We calculate the elastic constant C13, volume per atom, elastic constant C12 and elastic constant C33 of 6 crystals that contain caesium with r2SCAN, using GPAW, and collect the results in the table below.

<table>
<tr><th>crystal</th><th>structure</th><th>C13 (GPa)</th><th>volume per atom (Å³)</th><th>C12 (GPa)</th><th>C33 (GPa)</th></tr>
<tr><td>CsNaHI</td><td>P4mm</td><td>3.78</td><td>37.2</td><td>6</td><td>28</td></tr>
<tr><td>Cs4SeS</td><td>R-3m</td><td>11.67</td><td>47.7</td><td>10</td><td>20</td></tr>
<tr><td>CsLiS</td><td>P6_3/mmc</td><td>12.66</td><td>27.9</td><td>14</td><td>53</td></tr>
<tr><td>CsLiBr2</td><td>P4/nmm</td><td>4.57</td><td>33.6</td><td>22</td><td>32</td></tr>
<tr><td>CsLiCl2</td><td>P4/nmm</td><td>5.90</td><td>28.4</td><td>28</td><td>40</td></tr>
<tr><td>CsKMgS2</td><td>P-4m2</td><td>19.03</td><td>30.5</td><td>39</td><td>54</td></tr>
</table>

The elastic constant C33 and the volume per atom tend to run in opposite directions: where the elastic constant C33 is higher, the volume per atom is usually smaller. CsKMgS2 departs from this tendency. Its elastic constant C33 is higher than that of CsLiS (54 GPa against 53 GPa), but its volume per atom is larger (30.5 Å³ against 27.9 Å³). For the 3 crystals that contain lithium, the mean volume per atom is 30.0 Å³, compared with 38.5 Å³ for the rest.